Below are net spin moment per atom and density of states near the Fermi level for 7 crystals of the Cu3Au type. All numbers come from our own LDA calculations in GPAW.

| crystal | net moment per atom (μB) | DOS within 0.2 eV of the Fermi level (states/eV per atom) |
|---|---|---|
| Co3Au | 1.2 | 1.087 |
| FeNi3 | 1.2 | 0.780 |
| FePd3 | 1.0 | 0.996 |
| MnPd3 | 1.0 | 1.102 |
| MnPt3 | 1.0 | 0.902 |
| FePt3 | 1.0 | 1.259 |
| GaNi3 | 0.2 | 1.018 |

Among these crystals, FePt3 shows the highest density of states near the Fermi level (1.259 states/eV per atom), while FeNi3 shows the lowest (0.780 states/eV per atom). The density of states near the Fermi level and the net spin moment per atom vary here without any clear connection. Replacing one element by the next heavier member of its group raises the density of states near the Fermi level each time: FeNi3 0.780 states/eV per atom, FePd3 0.996 states/eV per atom, FePt3 1.259 states/eV per atom.